**Point defects in crystals that contain germanium: maximum shift of a host atom and outward shift of the neighbours**

We calculate the maximum shift of a host atom and outward shift of the neighbours of 19 point defects in crystals that contain germanium. We use PBEsol and run the calculations in GPAW. The table below shows the results.

\begin{tabular}{lrrrr}
\hline
crystal & crystal structure & defect & max. shift of a host atom (Å) & mean outward shift of neighbours (Å) \\
\hline
SiGe2 & P3m1 & Si vacancy (site 4 of 4), cell of 47 atoms & 2.11 & -0.6 \\
Si5GeSn6 & Cm & Si vacancy (site 1 of 5), cell of 23 atoms & 1.99 & -0.5 \\
Si4Ge5Sn & Imm2 & Si vacancy (site 1 of 2), cell of 29 atoms & 1.96 & -0.5 \\
Si5Ge3 & Amm2 & Ge vacancy (next to 1 Ge and 3 Si), cell of 31 atoms & 0.63 & -0.3 \\
Si4Ge2SnC3 & P3m1 & Ge-on-C antisite (site 2 of 3), cell of 30 atoms & 0.52 & 0.3 \\
SiGe2C & R3m & Ge vacancy (4-fold site), cell of 27 atoms & 0.50 & -0.4 \\
Si4Ge & Imm2 & Si vacancy (site 2 of 5), cell of 29 atoms & 0.46 & -0.4 \\
GeS & R3m & S vacancy, cell of 31 atoms & 0.45 & -0.2 \\
SiGe9 & R3m & Ge vacancy (site 1 of 9), cell of 29 atoms & 0.43 & -0.4 \\
Si5Ge7 & P3m1 & Ge vacancy (site 5 of 7), cell of 47 atoms & 0.42 & -0.4 \\
Ge2TeS & Pm & Ge-on-S antisite, cell of 32 atoms & 0.33 & -0.1 \\
Si3Ge3N8 & R3 & N vacancy (next to 2 Ge and 1 Si), cell of 27 atoms & 0.30 & -0.1 \\
GeTe & R3m & Te-on-Ge antisite, cell of 32 atoms & 0.21 & 0.1 \\
MnGeP2Se6 & – & Ge-on-P antisite, sheet, cell of 30 atoms & 0.16 & 0.1 \\
GeSn3O8 & Pmmm & O vacancy (site 1 of 4), cell of 23 atoms & 0.14 & 0.0 \\
SiGe4Sn & Cm & Sn-on-Ge antisite (site 8 of 8), cell of 36 atoms & 0.14 & 0.1 \\
Ge3PbTe4 & Cm & Pb-on-Te antisite (site 2 of 3), cell of 24 atoms & 0.13 & 0.0 \\
GeSnSeS & R3m & Sn-on-S antisite, cell of 28 atoms & 0.13 & 0.1 \\
Si3Ge2 & Imm2 & Ge-on-Si antisite (site 4 of 6), cell of 30 atoms & 0.04 & 0.0 \\
\hline
\end{tabular}

Crystals with a larger maximum shift of a host atom mostly have a smaller outward shift of the neighbours. The N vacancy in Si3Ge3N8 has a maximum shift of a host atom of 0.30 Å and an outward shift of the neighbours of -0.1 Å. The Ge-on-C antisite in Si4Ge2SnC3 has a larger maximum shift of a host atom, 0.52 Å. Its outward shift of the neighbours, 0.3 Å, is nonetheless larger. This pair goes against the trend. The Ge-on-Si antisite in Si3Ge2 shows the smallest maximum shift of a host atom, 0.04 Å. The Si vacancy in SiGe2 shows the largest, 2.11 Å.